Crystals of space group Im-3m: volume per atom and density

For 7 crystals of space group Im-3m, the volume per atom and density were calculated with SevenNet-l3i5, using SevenNet, and are given below. The mean atomic mass was obtained from the formula of each crystal, not from the calculations.

```
crystal	volume per atom (Å³)	mean atomic mass (u)	density (g/cm³)
TeS3	20.32	55.95	4.57
MnGa4	17.60	66.77	6.30
MnAl3Ni4	12.01	46.33	6.41
Ti3Ni5	12.47	54.63	7.27
Ga7Pd3	17.57	80.73	7.63
Pd3Sn7	23.03	115.02	8.29
Hf4Co7Ge6	14.24	91.90	10.71
```

Crystals with a higher density mostly had a higher mean atomic mass as well. One counterexample was MnAl3Ni4, whose density of 6.41 g/cm³ was higher than that of TeS3, at 4.57 g/cm³. Its mean atomic mass, 46.33 u, was nevertheless lower than the 55.95 u found for TeS3. Compared with MnAl3Ni4, TeS3 had heavier atoms but a larger volume per atom (20.32 Å³ against 12.01 Å³), and this made it the less dense of the two. Of the crystals in the table, Hf4Co7Ge6 had the highest density, at 10.71 g/cm³, and TeS3 the lowest, at 4.57 g/cm³.